### Films with (11-20) faces with their calculated work function, density of states near the Fermi level and surface energy

The work function, density of states near the Fermi level and surface energy of 11 films with (11-20) faces are collected here. Each value is the result of a calculation with r2SCAN in GPAW.

```
crystal,crystal structure,film,work function (eV),DOS within 0.2 eV of the Fermi level (states/eV per atom),surface energy (J/m²)
InAgSe2(11-20),R-3m,5.9 Å,4.7,0.26,0.6
Ag2F(11-20),CdI2 type,7.4 Å,4.2,0.14,0.8
CaSi2(11-20),R-3m,5.7 Å,2.6,0.40,1.1
Cu2Ag(11-20),P-3m1,6.7 Å,4.2,0.29,1.2
ZrTi2(11-20),P-6m2,7.0 Å,4.2,1.76,2.1
TaB2(11-20),P6/mmm,9.3 Å,4.8,0.29,2.3
V2SiC(11-20),R-3m,7.2 Å,3.9,0.83,2.4
CuIr(11-20),R-3m,6.7 Å,4.7,1.25,2.4
IrRu(11-20),R-3m,8.1 Å,4.5,1.33,3.1
HfNbC2(11-20),P-6m2,4.8 Å,3.6,0.67,3.4
HfB2(11-20),P6/mmm,4.7 Å,4.3,0.36,3.6
```

The work function does not follow the density of states near the Fermi level in any consistent way here.